## Results for crystals of three elements: minimum optical phonon frequency, electronic permittivity and mean nearest-neighbour distance

For 6 crystals of three elements, the table gives the minimum optical phonon frequency, electronic permittivity and mean nearest-neighbour distance. These are calculated values, obtained with PBE in Quantum ESPRESSO.

| crystal | structure | min. optical phonon at Γ (cm⁻¹) | electronic relative permittivity | mean nearest-neighbour distance (Å) |
|---|---|---|---|---|
| Cs2SnCl6 | Fm-3m | 37.32 | 2.7 | 2.773 |
| TaCu3Te4 | P-43m | 59.64 | 9.2 | 2.632 |
| ZnBeS2 | P3m1 | 110.87 | 5.5 | 2.175 |
| NaHF2 | R-3m | 146.54 | 1.7 | 1.450 |
| SnSiO4 | I4_1/amd | 133.49 | 4.0 | 1.723 |
| Cs2BrF | P4/mmm | -61.15 | 2.8 | 3.455 |

If you sort the table by rising mean nearest-neighbour distance, the minimum optical phonon frequency falls at every step. In this table, Cs2BrF has the largest mean nearest-neighbour distance, at 3.455 Å, and NaHF2 the smallest, at 1.450 Å.

If you see a negative phonon frequency in this table, read it as an imaginary frequency. It means the structure would not stay in this form.